The table lists the maximum shift of a host atom, outward shift of the neighbours and defect formation energy of 9 nitrogen vacancies, calculated with PET-OMAD-S in UPET.

| crystal | crystal structure | defect | max. shift of a host atom (Å) | mean outward shift of neighbours (Å) | defect formation energy (eV) |
|---|---|---|---|---|---|
| YSc5N6 | C2/m | N vacancy (next to 6 Sc), cell of 35 atoms | 0.119 | 0.095 | 3.8 |
| TiNbCN | P-6m2 | N vacancy (next to 1 Nb and 4 Ti), cell of 35 atoms | 0.114 | 0.083 | 3.5 |
| Zr3Hf2N5 | C2/m | N vacancy (site 3 of 3), cell of 29 atoms | 0.055 | 0.042 | 3.2 |
| Hf3TiC2N2 | P4mm | N vacancy (next to 2 Hf and 4 Ti), cell of 31 atoms | 0.150 | 0.104 | 3.2 |
| ZrNbN2 | Pmma | N vacancy (next to 2 Nb and 4 Zr), cell of 31 atoms | 0.060 | 0.017 | 3.0 |
| ZrTi5N6 | P-3m1 | N vacancy (site 2 of 3), cell of 47 atoms | 0.072 | 0.070 | 2.8 |
| TaNb3N4 | Imm2 | N vacancy (next to 5 Nb and 1 Ta), cell of 31 atoms | 0.034 | −0.027 | 2.3 |
| AlIn2As2N | Imm2 | N vacancy, cell of 29 atoms | 0.734 | 0.111 | 0.4 |
| ScN | rock salt | N vacancy, cell of 53 atoms | 0.093 | 0.093 | −0.5 |

Crystals with a larger maximum shift of a host atom tend to have a larger outward shift of the neighbours as well. The N vacancy in TiNbCN has a larger maximum shift of a host atom than the N vacancy in ScN, 0.114 Å against 0.093 Å, but a smaller outward shift of the neighbours, 0.083 Å against 0.093 Å. This runs against the trend. The N vacancy in AlIn2As2N has the largest maximum shift of a host atom in the table (0.734 Å), and the N vacancy in TaNb3N4 has the smallest maximum shift of a host atom (0.034 Å).